We calculated the effective electron mass and band gap of 14 crystals that contain gallium with mBJ, using VASP. The table collects the results. All structures were first relaxed with PBEsol. The calculations here then started from them. Unlike the other columns, the mean atomic mass is taken from the formula alone.

\begin{tabular}{lrrrr}
\hline
crystal & structure & mean atomic mass (u) & electron mass (mₑ) & band gap (eV) \\
\hline
Ga4SbAs2P & P-42m & 72.7 & 0.12 & 1.023 \\
Al3GaSb4 & P3m1 & 79.7 & 0.12 & 1.054 \\
Al5GaSb4P2 & Cm & 62.8 & 0.34 & 1.102 \\
Al5GaSb3As3 & Pm & 66.2 & 0.18 & 1.265 \\
Ga2BP3 & I-4m2 & 40.5 & 0.42 & 1.425 \\
AlGa3In2P6 & Cm & 54.3 & 0.27 & 2.054 \\
YGaN2 & P3m1 & 46.7 & 0.23 & 2.244 \\
AlGaIn2S6 & P1 & 51.9 & 0.36 & 2.520 \\
GaIn3O6 & Pm & 51.0 & 0.30 & 2.918 \\
GaInO3 & P6\_3/mmc & 46.5 & 0.31 & 3.750 \\
AlGaIn2O6 & Imm2 & 42.2 & 0.43 & 4.476 \\
ScAlGaInO6 & Cm & 35.2 & 0.45 & 4.885 \\
Al3GaO6 & Pm & 24.7 & 0.55 & 5.117 \\
GaF3 & R-3c & 31.7 & 0.62 & 8.746 \\
\hline
\end{tabular}

Mean effective electron mass: 0.19 mₑ for the 4 crystals that contain antimony, 0.39 mₑ for all others. Crystals with a larger effective electron mass mostly have a lower mean atomic mass. YGaN2 and Al5GaSb4P2 are one counterexample. The effective electron mass of Al5GaSb4P2 (0.34 mₑ) is larger than that of YGaN2 (0.23 mₑ), but the mean atomic mass of Al5GaSb4P2 (62.8 u) is higher than that of YGaN2 (46.7 u).